# Crystals that contain tellurium: density and mean nearest-neighbour distance

The density and mean nearest-neighbour distance shown here were obtained from Stillinger-Weber calculations in LAMMPS 22 Jul 2025 for 11 crystals that contain tellurium. No calculation was needed for the mean atomic mass, as it was obtained from the formula of each crystal.

\begin{tabular}{lrrrr}
\hline
crystal & structure & density (g/cm³) & mean nearest-neighbour distance (Å) & mean atomic mass (u) \\
\hline
Cd2Hg5Te7 & R3m & 7.447 & 2.7985 & 151.50 \\
Cd8Te7Se & Pmm2 & 5.860 & 2.7582 & 116.97 \\
Zn4Te3Se & Pm & 5.582 & 2.5516 & 90.41 \\
Zn2Hg4Te3S3 & Pm & 7.205 & 2.5347 & 117.67 \\
Cd5Te3Se2 & R3m & 5.838 & 2.6912 & 110.28 \\
ZnCdTeSe & Ima2 & 5.691 & 2.5701 & 96.09 \\
ZnCd3HgTe5 & P1 & 6.299 & 2.7396 & 124.12 \\
ZnCdHg2Te4 & P-42m & 6.984 & 2.7151 & 136.17 \\
CdHg2Te3 & C222 & 7.342 & 2.7987 & 149.40 \\
ZnTe & P3m1 & 5.644 & 2.6415 & 96.49 \\
ZnCd5Te6 & P31m & 5.844 & 2.7394 & 116.09 \\
\hline
\end{tabular}

When the crystals were compared, those with a higher mean atomic mass mostly also had a higher density. ZnCd3HgTe5 and Zn2Hg4Te3S3 went against this. With 124.12 u, ZnCd3HgTe5 had a higher mean atomic mass than Zn2Hg4Te3S3, which had 117.67 u. Even so, the density of ZnCd3HgTe5, 6.299 g/cm³, was lower than that of Zn2Hg4Te3S3, 7.205 g/cm³. The volume per atom explained why ZnCd3HgTe5 was less dense than Zn2Hg4Te3S3 despite its heavier atoms: it was 32.722 Å³ for ZnCd3HgTe5 against 27.122 Å³ for Zn2Hg4Te3S3.